## Sheets that contain iodine: energy above the bulk, mean nearest-neighbour distance and layer spacing

The energy above the bulk, mean nearest-neighbour distance and layer spacing listed here for 14 sheets that contain iodine are calculated values (PET-MAD-S 1.6+D3(BJ), UPET).

| crystal | form | energy above the bulk (J/m²) | mean nearest-neighbour distance (Å) | layer spacing (Å) |
|---|---|---|---|---|
| PbI2 | 2 layers | 0.19 | 3.241 | 7.08 |
| LaI3 | 2 layers | 0.17 | 3.185 | 7.08 |
| BiTeI | 2 layers | 0.30 | 3.114 | 7.02 |
| MgPb3I8 | 2 layers | 0.18 | 3.106 | 7.03 |
| BiI3 | 3 layers | 0.20 | 3.083 | 6.89 |
| BiSbI6 | 2 layers | 0.19 | 3.037 | 6.94 |
| CaCdI4 | 2 layers | 0.20 | 3.032 | 6.96 |
| ThTe2I2 | 2 layers | 0.23 | 3.011 | 7.40 |
| Tl2Pt4Bi3I3 | 2 layers | 0.45 | 2.750 | 6.09 |
| BiIO | 3 layers | 0.28 | 2.681 | 9.07 |
| CuI | 2 layers | 0.32 | 2.580 | 7.15 |
| Ga2Te2ICl | 4 layers | 0.21 | 2.447 | 7.64 |
| ZnAl2P2I2 | 2 layers | 0.30 | 2.390 | 6.07 |
| Be2PI | 3 layers | 0.31 | 2.186 | 6.66 |

Of all entries, PbI2 reaches the largest mean nearest-neighbour distance, 3.241 Å, while Be2PI has the smallest mean nearest-neighbour distance, 2.186 Å. In this table, a higher energy above the bulk usually comes with a smaller mean nearest-neighbour distance. Not every pair fits. Although the energy above the bulk of BiTeI is higher than that of CaCdI4 (0.30 J/m², 0.20 J/m²), its mean nearest-neighbour distance, 3.114 Å, is larger than the 3.032 Å of CaCdI4.